Below are Fermi velocity and density of states near the Fermi level for 8 crystals that contain tantalum. They come from calculations with LDA, carried out in FLEUR MaX-R8.1. All structures had first been relaxed using PBEsol. The mean atomic mass needs no calculation, since it follows from the formula of each crystal.

```
crystal          mean Fermi velocity (×10⁵ m/s)  mean atomic mass (u)  DOS within 0.2 eV of the Fermi level (states/eV per atom)
TaNbCN (R3m)                               7.81                  75.0                                                       0.30
HfTaCN (R3m)                               7.80                  96.4                                                       0.29
TaW (P4/nmm)                               7.35                 182.4                                                       0.59
TiTaW2 (P4/mmm)                            5.10                 149.1                                                       1.18
Ta2Mo (P-3m1)                              4.84                 152.6                                                       0.90
TiTaRuW (F-43m)                            4.73                 128.4                                                       0.55
TiTaPtRu (Pmmm)                            4.36                 131.2                                                       0.99
TaRu (R-3m)                                4.32                 141.0                                                       1.18
```

On the whole, the Fermi velocity falls as the density of states near the Fermi level rises: where the density of states near the Fermi level is higher, the Fermi velocity is mostly lower. TiTaW2 and TiTaRuW go against this tendency. TiTaW2 has the higher density of states near the Fermi level (1.18 states/eV per atom against 0.55 states/eV per atom), yet its Fermi velocity is higher (5.10 ×10⁵ m/s against 4.73 ×10⁵ m/s). TaNbCN has the highest Fermi velocity here, at 7.81 ×10⁵ m/s, and TaRu the lowest, at 4.32 ×10⁵ m/s. For the 3 entries that contain ruthenium, the mean Fermi velocity is 4.47 ×10⁵ m/s. The remaining entries give 6.58 ×10⁵ m/s.

Whether all of these crystals can be made is not something these calculations can tell. Some exist only on paper.